The effective electron mass and band gap of crystals that contain cadmium

The calculations cover 16 crystals that contain cadmium. They were run with PBEsol in VASP. The table collects the resulting effective electron mass and band gap.

```
crystal              electron mass (mₑ)  band gap (eV)
Mg3CdH2F6 (C2/m)                   1.53          4.852
Rb2CdCl4 (I4/mmm)                  0.48          3.154
Li2CdSiO4 (Pmn2_1)                 0.41          2.861
MgAl2Ga2CdO8 (Imm2)                0.29          2.788
MgSc2Ga2CdO8 (Pm)                  0.36          2.430
Ba4SrCdO6 (Pmmm)                   0.44          1.768
Mg2Zn3CdS6 (P3m1)                  0.20          1.742
MgCdSe2 (I-42d)                    0.14          1.488
AlGa3Cd2Se8 (C2)                   0.14          1.462
Zn2Cd2GeSn3O12 (R3)                0.18          1.275
CaMg2ZnCd2O6 (Cm)                  0.25          1.234
Mg2ZnCdS3O (Pm)                    0.21          1.221
MgCd3Se2S2 (Cmm2)                  0.13          1.176
CdTe (P6_3mc)                      0.06          0.664
Cd2AsP3 (C2)                       0.28          0.603
AlCdAgTe3 (Cm)                     0.08          0.453
```

Crystals with a larger effective electron mass mostly have a larger band gap as well. This is a tendency, not a strict rule. One exception is Cd2AsP3 against MgCdSe2. Cd2AsP3 has the larger effective electron mass (0.28 mₑ against 0.14 mₑ). Yet its band gap is smaller: 0.603 eV against 1.488 eV. Of all crystals in the table, Mg3CdH2F6 has the largest effective electron mass, at 1.53 mₑ. The smallest effective electron mass belongs to CdTe, at 0.06 mₑ.